Values of maximum zone-centre phonon frequency without LO shift, Poisson's ratio and bulk modulus calculated for crystals that contain tungsten

Below are the maximum zone-centre phonon frequency without LO shift, Poisson's ratio and bulk modulus of 12 crystals that contain tungsten, obtained from PET-MAD-S 1.6 calculations in UPET 0.3.1.

| crystal | max. phonon at Γ, no LO shift (cm⁻¹) | Poisson's ratio | bulk modulus (GPa) |
|---|---|---|---|
| VWC2 (P-6m2) | 723 | 0.339 | 255.28 |
| NbWCO (Pmma) | 841 | 0.342 | 241.01 |
| ZnCdW2O8 (P2) | 876 | 0.374 | 133.69 |
| TaWC (P3m1) | 643 | 0.307 | 291.55 |
| W5Si2Ge (Ima2) | 462 | 0.283 | 249.53 |
| TiWSn4 (Fdd2) | 264 | 0.274 | 89.91 |
| Ti3Al2WC2 (P3m1) | 633 | 0.187 | 147.61 |
| Ta2WMo3 (Amm2) | 217 | 0.300 | 185.58 |
| TiWSi2Ge2 (F222) | 372 | 0.195 | 152.37 |
| TiTaW6 (Pmmm) | 262 | 0.296 | 206.50 |
| Ti2WMoO8 (Cm) | 831 | 0.327 | 169.84 |
| TiWCN (Cm) | 693 | 0.287 | 258.39 |

At the top of the Poisson's ratio scale stands ZnCdW2O8 with 0.374, at the bottom Ti3Al2WC2 with 0.187. Ordered by Poisson's ratio, the crystals fall roughly into the same order of maximum zone-centre phonon frequency without LO shift. One departure from this trend concerns Ta2WMo3 and Ti3Al2WC2. Although the Poisson's ratio of Ta2WMo3 is higher (0.300 versus 0.187), its maximum zone-centre phonon frequency without LO shift is lower (217 cm⁻¹ versus 633 cm⁻¹). The 3 crystals that contain oxygen have a mean Poisson's ratio of 0.348, the others one of 0.274.